# Table of maximum zone-centre phonon frequency without LO shift, lattice parameter a and density: crystals of the CsCl type

The maximum zone-centre phonon frequency without LO shift, lattice parameter a and density of 7 crystals of the CsCl type were computed with CP2K, using PBE+D3, and are shown in the following table.

| crystal | max. phonon at Γ, no LO shift (cm⁻¹) | a (Å) | density (g/cm³) |
|---|---|---|---|
| RbAu | 76.3 | 4.07 | 6.976 |
| SrHg | 85.0 | 3.97 | 7.670 |
| LaAg | 93.3 | 3.81 | 7.396 |
| CdAg | 116.6 | 3.39 | 9.424 |
| CaCd | 146.5 | 3.80 | 4.604 |
| LiHg | 248.3 | 3.29 | 9.677 |
| LiAg | 347.5 | 3.10 | 6.409 |

Of the crystals in the table, RbAu has the largest lattice parameter a (4.07 Å) and LiAg the smallest (3.10 Å). On the whole, a higher maximum zone-centre phonon frequency without LO shift goes together with a smaller lattice parameter a in this table.

Compare CaCd with CdAg. The maximum zone-centre phonon frequency without LO shift of CaCd is higher (146.5 cm⁻¹ against 116.6 cm⁻¹), while its lattice parameter a is larger (3.80 Å against 3.39 Å), contrary to the tendency. If we separate the 3 crystals that contain silver from the rest, their mean lattice parameter a is 3.43 Å, against 3.78 Å for the rest.